For 9 crystals that contain oxygen, the table gives the maximum atomic spin moment and volume per atom as calculated with SCAN+rVV10 in VASP. The mean atomic mass is not a result of the calculations but follows from the formula.

```
crystal           max. spin moment of an atom (μB)  mean atomic mass (u)  volume per atom (Å³)
MnO (wurtzite)                               4.495                 35.47                 13.43
MoO2 (P4_2/mnm)                              1.851                 42.65                 11.37
VO2 (P4_2/mnm)                               1.113                 27.65                  9.69
NiO (R-3m)                                   1.577                 37.35                  8.94
TaFePb2O6 (Pmm2)                             4.130                 74.72                 13.00
BiFeO3 (R3c)                                 3.957                 62.56                 12.22
Ti2FeNiO6 (R3)                               3.680                 30.63                 10.08
NiO (rock salt)                              1.705                 37.35                  9.08
Hf2FeNiO6 (R3)                               3.659                 56.75                 11.20
```

Crystals with a larger maximum atomic spin moment tend to have a larger volume per atom as well. An exception is Ti2FeNiO6: its maximum atomic spin moment is larger than that of MoO2 (3.680 μB against 1.851 μB), yet its volume per atom is smaller (10.08 Å³ against 11.37 Å³). The volume per atom of MnO, 13.43 Å³, is the largest in the table, and that of NiO (R-3m), 8.94 Å³, is the smallest.